## Maximum atomic spin moment and gap between filled and empty levels of titanium vacancies in crystals that contain oxygen

None of the values below were measured. The maximum atomic spin moment and gap between filled and empty levels of these 6 titanium vacancies in crystals that contain oxygen were calculated with r2SCAN in the unnamed plane-wave code. These values rest on structures that had already been relaxed with a different method, PBE.

```json
[
  {"crystal": "ZrHfTi2O8", "crystal structure": "I-4", "defect": "Ti vacancy (site 2 of 2), cell of 23 atoms", "max. spin moment of an atom (μB)": 0.713, "gap between filled and empty levels (eV)": 0.779},
  {"crystal": "KLaTi2O6", "crystal structure": "P4/mmm", "defect": "Ti vacancy, cell of 39 atoms", "max. spin moment of an atom (μB)": 0.627, "gap between filled and empty levels (eV)": 0.000},
  {"crystal": "BaTiO3", "crystal structure": "Cmm2", "defect": "Ti vacancy, +2.4% biaxial strain in the (110) plane, cell of 29 atoms", "max. spin moment of an atom (μB)": 0.532, "gap between filled and empty levels (eV)": 0.025},
  {"crystal": "Ba2SrTi3O9", "crystal structure": "P4mm", "defect": "Ti vacancy (site 1 of 3), cell of 29 atoms", "max. spin moment of an atom (μB)": 0.504, "gap between filled and empty levels (eV)": 0.000},
  {"crystal": "TiO2", "crystal structure": "C2/m", "defect": "Ti vacancy (5-fold site), cell of 35 atoms", "max. spin moment of an atom (μB)": 0.406, "gap between filled and empty levels (eV)": 0.263},
  {"crystal": "Mg2TiO4", "crystal structure": "spinel", "defect": "Ti vacancy, cell of 27 atoms", "max. spin moment of an atom (μB)": 0.000, "gap between filled and empty levels (eV)": 0.147}
]
```

No clear pattern links maximum atomic spin moment and gap between filled and empty levels among these crystals.